## Calculated elastic constant C11, bulk modulus and static permittivity for crystals of space group Fd-3m

Calculated elastic constant C11, bulk modulus and static permittivity for 6 crystals of space group Fd-3m are tabulated here. Method: PBE, program: VASP.

| crystal | C11 (GPa) | bulk modulus (GPa) | static relative permittivity |
|---|---|---|---|
| SnO2 | 84.26 | 75.37 | 7 |
| GeO2 | 128.77 | 107.13 | 6 |
| SiO2 | 183.92 | 145.43 | 4 |
| Sr2Ta2O7 | 258.39 | 153.23 | 103 |
| Ge3N4 | 346.65 | 211.70 | 16 |
| Si3N4 | 513.91 | 293.23 | 13 |

The bulk modulus is highest for Si3N4 and lowest for SnO2, at 293.23 GPa and 75.37 GPa. Every crystal holds the same rank in bulk modulus as in elastic constant C11.